## Crystals of three elements: calculated maximum zone-centre phonon frequency without LO shift and elastic constant C44

The table below lists the maximum zone-centre phonon frequency without LO shift and elastic constant C44 of 10 crystals of three elements, all calculated with PBEsol in the unnamed code.

| crystal | structure | max. phonon at Γ, no LO shift (cm⁻¹) | C44 (GPa) |
|---|---|---|---|
| Al5InP6 | P31m | 444 | 34.0 |
| CuAg5Sn6 | P-3m1 | 210 | 37.8 |
| NbV5C3 | P31m | 749 | 42.4 |
| IrWGe2 | Heusler | 210 | 48.4 |
| Al4GaP5 | I-4 | 436 | 60.7 |
| VSiC2 | P6_3mc | 769 | 69.8 |
| Ca3ZnO4 | P4/mmm | 603 | 75.4 |
| ScGa5N6 | R3 | 674 | 80.1 |
| TaAl2Ru3 | P4/mmm | 377 | 108.0 |
| TaAl6W | P4/mmm | 370 | 108.0 |

In this table, the elastic constant C44 and the maximum zone-centre phonon frequency without LO shift showed no clear relation.